The table below gives band gaps for 17 crystals that contain nitrogen, calculated with HSE06+D3(BJ) using VASP 6.6.1. All crystal structures were first relaxed with PBEsol, and the calculations were then done on those structures. The column with the mean atomic mass was not calculated. It is simply worked out from the chemical formula.

| crystal | structure | band gap (eV) | mean atomic mass (u) |
|---|---|---|---|
| BN | wurtzite | 6.536 | 12 |
| AlN | wurtzite | 5.562 | 20 |
| AlN | P6_3/mmc | 4.722 | 20 |
| SiGeN2O | Cm | 5.214 | 29 |
| Ca12AsP3N4 | Pm | 2.013 | 35 |
| Ca6AsPN2 | Pmn2_1 | 1.923 | 37 |
| Al2Ga3InN6 | P3m1 | 2.017 | 38 |
| Ge3N4 | P6_3/m | 3.515 | 39 |
| Ca12As3PN4 | Pm | 1.802 | 40 |
| Ca3AsN | Pnma | 1.688 | 42 |
| GaN | wurtzite | 3.241 | 42 |
| InAlN2 | P-4m2 | 2.292 | 42 |
| Ga2PN | P-4m2 | 0.333 | 46 |
| AlIn2N3 | P3m1 | 1.379 | 50 |
| In2PN | P-4m2 | 0.000 | 69 |
| Ga2SbN | P3m1 | 0.000 | 69 |
| AgAu2N | P4/mmm | 0.626 | 129 |

As a rule, the band gap is smaller where the mean atomic mass is higher. This is a tendency, not a strict law. GaN and Ca6AsPN2 go against this tendency. GaN has the higher mean atomic mass of the two (42 u against 37 u), yet its band gap (3.241 eV) is larger than that of Ca6AsPN2 (1.923 eV). Averaging the band gap over the 5 crystals that contain phosphorus gives 1.214 eV. The same average over the other crystals gives 3.066 eV.